## Calculated formation energy, mean nearest-neighbour distance and band gap for crystals that contain lead

For 9 crystals that contain lead, the formation energy, mean nearest-neighbour distance and band gap were calculated with TPSS, using VASP. The results are given in the following table.

| crystal | formation energy (eV/atom) | mean nearest-neighbour distance (Å) | band gap (eV) |
|---|---|---|---|
| Sc2ZrPbO6 (R32) | -2.892 | 2.066 | 2.4 |
| PbZrO3 (cubic perovskite) | -2.502 | 2.254 | 2.4 |
| RbPbBr3 (cubic perovskite) | -1.352 | 3.232 | 1.9 |
| CsPbI3 (cubic perovskite) | -1.122 | 3.465 | 1.6 |
| CdPbSe2 (R-3m) | -0.556 | 2.928 | 0.6 |
| Pb3SeS2 (I4/mmm) | -0.578 | 2.981 | 0.4 |
| BaPbAsBr (Pmm2) | -0.854 | 2.988 | 0.3 |
| Pb4Se3S (Pm-3m) | -0.580 | 3.067 | 0.3 |
| Na2MgPb (P6_3/mmc) | -0.138 | 3.172 | 0.0 |

Of the crystals listed, 3 contain selenium. Their mean band gap is 0.4 eV, while that of the others is 1.4 eV. In general, the formation energy is lower where the band gap is larger. One departure from this concerns CdPbSe2 and BaPbAsBr. Although the band gap of CdPbSe2 is larger, at 0.6 eV against 0.3 eV, its formation energy is higher, at -0.556 eV/atom against -0.854 eV/atom.